The volume per atom, density of states near the Fermi level and density of 9 crystals that contain rhodium were computed at the r2SCAN level with VASP 6.6.1. The table below gives the results.

```
crystal   structure  volume per atom (Å³)  DOS within 0.2 eV of the Fermi level (states/eV per atom)  density (g/cm³)
Al2CuRh        P4mm                13.565                                                      0.388              6.7
MgAlRh2     Heusler                13.776                                                      0.263              7.7
PdRh5         P-3m1                13.959                                                      1.396             12.3
AlRhRuW        P4mm                13.992                                                      0.579             12.3
Ti3NiRh2      P-3m1                14.389                                                      1.111              7.8
PtRh           R-3m                14.561                                                      1.621             17.0
MnNiRhPb      F-43m                15.511                                                      0.760             11.3
BaRh2B2      I4/mmm                17.504                                                      0.233              6.9
RhPb           R-3m                19.719                                                      0.505             13.1
```

The highest density of states near the Fermi level in the table belonged to PtRh (1.621 states/eV per atom), the lowest to BaRh2B2 (0.233 states/eV per atom). The density of states near the Fermi level mostly rose with the density across the table. RhPb (density 13.1 g/cm³, density of states near the Fermi level 0.505 states/eV per atom) and Ti3NiRh2 (density 7.8 g/cm³, density of states near the Fermi level 1.111 states/eV per atom) did not fit: the crystal with the higher density had the lower density of states near the Fermi level.